Table of maximum gap near the Fermi level, outward shift of the neighbours and maximum shift of a host atom for aluminium vacancies

The maximum gap near the Fermi level, outward shift of the neighbours and maximum shift of a host atom given here for 18 aluminium vacancies are results of r2SCAN calculations run in VASP.

```
crystal       crystal structure                                               defect  max. gap near the Fermi level (eV)  mean outward shift of neighbours (Å)  max. shift of a host atom (Å)
Al2CdSe4                    I-4           Al vacancy (site 1 of 2), cell of 34 atoms                               0.743                                  -0.5                           0.90
Al3Ga2Sb5                   R3m           Al vacancy (site 1 of 3), cell of 29 atoms                               0.462                                  -0.3                           0.27
AlGa2Sb3                   P3m1                         Al vacancy, cell of 23 atoms                               0.387                                  -0.2                           0.28
Al3In2Sb3As2                 Cm           Al vacancy (site 1 of 3), cell of 29 atoms                               0.762                                  -0.2                           0.34
AlBAs2               I2_12_12_1           Al vacancy (site 2 of 2), cell of 31 atoms                               0.485                                  -0.1                           0.25
Al3AsP2                    Imm2  Al vacancy (next to 2 As and 2 P), cell of 29 atoms                               1.405                                  -0.1                           0.26
AlIn2As3                   P3m1                         Al vacancy, cell of 23 atoms                               0.629                                  -0.1                           0.43
Al2GaAs3                   P3m1           Al vacancy (site 2 of 2), cell of 23 atoms                               1.164                                  -0.1                           0.13
GaAlAs2                      Cm           Al vacancy (site 1 of 3), cell of 23 atoms                               1.049                                  -0.1                           0.15
Al5AsP4                    Imm2  Al vacancy (next to 1 As and 3 P), cell of 29 atoms                               0.886                                   0.0                           0.10
AlBN2                       R3m                         Al vacancy, cell of 27 atoms                               2.274                                   0.0                           0.16
Al6SbAs4P                  C222          Al vacancy (next to 4 As), cell of 23 atoms                               1.135                                   0.0                           0.12
Al4GeO8                    C2/m           Al vacancy (4-fold site), cell of 25 atoms                               3.467                                   0.1                           0.27
Al2O3                      R-3c                         Al vacancy, cell of 39 atoms                               6.243                                   0.2                           0.27
AlGaO3                      R32                         Al vacancy, cell of 39 atoms                               4.215                                   0.2                           0.25
TaNb3Al4O16                Immm           Al vacancy (site 1 of 2), cell of 23 atoms                               1.788                                   0.2                           0.36
Al3Ga2InN6                   Cm           Al vacancy (site 3 of 3), cell of 35 atoms                               1.219                                   0.2                           0.27
Al5GaAs6                   Pmm2           Al vacancy (site 3 of 3), cell of 23 atoms                               1.602                                   0.3                           0.74
```

Within this table, the maximum gap near the Fermi level cannot be read from the maximum shift of a host atom.